For 10 films with (11-20) faces, the following table gives the mean nearest-neighbour distance and surface energy as calculated with PET-MAD-S 1.6 in UPET 0.3.1.

| crystal | crystal structure | film | mean nearest-neighbour distance (Å) | surface energy (J/m²) |
|---|---|---|---|---|
| SrZn2N2(11-20) | P-3m1 | 3.6 Å | 2.03 | 1.1 |
| TiNbC2(11-20) | R-3m | 6.2 Å | 2.07 | 3.6 |
| GaAlP2(11-20) | R3m | 3.9 Å | 2.29 | 0.8 |
| Cd2HgTeS2(11-20) | P3m1 | 6.4 Å | 2.55 | 0.3 |
| AlAg(11-20) | WC type | 5.9 Å | 2.68 | 1.0 |
| Nb2CN(11-20) | P3m1 | 8.3 Å | 2.02 | 1.8 |
| Ti2GaC(11-20) | P6_3/mmc | 4.6 Å | 2.21 | 2.5 |
| CdSnAsP(11-20) | R3m | 4.2 Å | 2.48 | 0.5 |
| AlIn2SbP2(11-20) | P-3m1 | 7.6 Å | 2.55 | 0.3 |
| Si3Ge2C(11-20) | P3m1 | 5.4 Å | 2.13 | 0.9 |

A larger mean nearest-neighbour distance mostly goes with a lower surface energy in this table, although the trend is not strict. AlAg(11-20) goes against this: its mean nearest-neighbour distance is larger than that of CdSnAsP(11-20) (2.68 Å against 2.48 Å), yet its surface energy is higher (1.0 J/m² against 0.5 J/m²). On average, the surface energy is 2.2 J/m² for the 4 crystals that contain carbon and 0.7 J/m² for the rest.